## Calculated band gap, mean nearest-neighbour distance and electron affinity of films that contain arsenic

Here we look at 11 films that contain arsenic. For each one, the band gap, mean nearest-neighbour distance and electron affinity were calculated with r2SCAN, using VASP.

<table>
<tr><th>crystal</th><th>crystal structure</th><th>film</th><th>band gap (eV)</th><th>mean nearest-neighbour distance (Å)</th><th>electron affinity (eV)</th></tr>
<tr><td>Ga2InAsP2(010)</td><td>Cm</td><td>4.0 Å</td><td>2.070</td><td>2.347</td><td>3.559</td></tr>
<tr><td>CdGeAs2(110)</td><td>I-42d</td><td>6.4 Å</td><td>0.675</td><td>2.454</td><td>4.671</td></tr>
<tr><td>Ga5As2P3(100)</td><td>C2</td><td>4.4 Å</td><td>0.294</td><td>2.528</td><td>4.624</td></tr>
<tr><td>Al2GaSbAs2(100)</td><td>I-4m2</td><td>4.2 Å</td><td>1.498</td><td>2.433</td><td>3.792</td></tr>
<tr><td>ZnSnAs2(110)</td><td>I-42d</td><td>8.3 Å</td><td>0.691</td><td>2.485</td><td>4.412</td></tr>
<tr><td>LaAsTe(010)</td><td>Pnma</td><td>4.1 Å</td><td>0.531</td><td>2.776</td><td>4.649</td></tr>
<tr><td>GaIn2SbAs2(010)</td><td>Imm2</td><td>12.9 Å</td><td>0.827</td><td>2.557</td><td>3.920</td></tr>
<tr><td>B3AsP2(11-20)</td><td>P3m1</td><td>6.5 Å</td><td>0.843</td><td>1.931</td><td>4.964</td></tr>
<tr><td>In3SbAsP(010)</td><td>Cm</td><td>4.4 Å</td><td>1.771</td><td>2.569</td><td>3.525</td></tr>
<tr><td>In2AsP(11-20)</td><td>P3m1</td><td>6.3 Å</td><td>1.423</td><td>2.557</td><td>4.137</td></tr>
<tr><td>AlInAs2(100)</td><td>Pmn2_1</td><td>6.2 Å</td><td>0.908</td><td>2.486</td><td>4.569</td></tr>
</table>

There is a tendency here: the larger the electron affinity, the smaller the band gap. It does not hold for every pair. Compare B3AsP2(11-20) with Ga5As2P3(100). Although B3AsP2(11-20) has the larger electron affinity of the two (4.964 eV and 4.624 eV), its band gap of 0.843 eV is larger than the 0.294 eV of Ga5As2P3(100). The 3 crystals that contain antimony have a mean electron affinity of 3.746 eV, while the rest have a mean of 4.448 eV.